Results for crystals of space group P-3m1: volume per atom and density

With SevenNet-l3i5 in SevenNet 0.13.0, the volume per atom and density were calculated for 17 crystals of space group P-3m1, and the table collects the results. Unlike the other columns, the mean atomic mass is fixed by the formula alone.

| crystal | volume per atom (Å³) | density (g/cm³) | mean atomic mass (u) |
|---|---|---|---|
| HfSiO4 | 22.5 | 3.3 | 45.10 |
| Mg3As2 | 21.6 | 3.4 | 44.55 |
| YTiAl2O6 | 11.0 | 4.3 | 28.67 |
| Ti3NbAl2C2 | 14.2 | 4.6 | 39.31 |
| LaZn2Al2 | 22.5 | 4.8 | 64.73 |
| YAl2N3 | 10.4 | 4.9 | 30.82 |
| Al2GaN3 | 8.8 | 5.2 | 27.62 |
| Ba4Nb2O9 | 17.7 | 5.5 | 58.61 |
| LuScTi2O6 | 12.0 | 5.7 | 41.17 |
| Al2SnPbO6 | 12.5 | 6.3 | 47.59 |
| FeMoP2 | 13.6 | 6.5 | 53.44 |
| Cd3Te2Se | 27.1 | 6.9 | 111.90 |
| Fe3Se2S | 14.3 | 6.9 | 59.59 |
| SrHfI2 | 29.5 | 7.3 | 129.98 |
| ZrHfIn2Si2 | 20.2 | 7.6 | 92.59 |
| CoCu2Pd3Sn6 | 19.5 | 8.6 | 101.46 |
| ZrWN2 | 11.4 | 11.0 | 75.77 |

The volume per atom of SrHfI2, 29.5 Å³, is the largest in the table, and that of Al2GaN3, 8.8 Å³, is the smallest. As a tendency, crystals whose volume per atom is larger also have a higher mean atomic mass. An exception is Mg3As2: its volume per atom is larger than that of ZrWN2 (21.6 Å³ against 11.4 Å³), yet its mean atomic mass is lower (44.55 u against 75.77 u). The 3 crystals that contain hafnium have a mean volume per atom of 24.1 Å³, the others one of 15.5 Å³.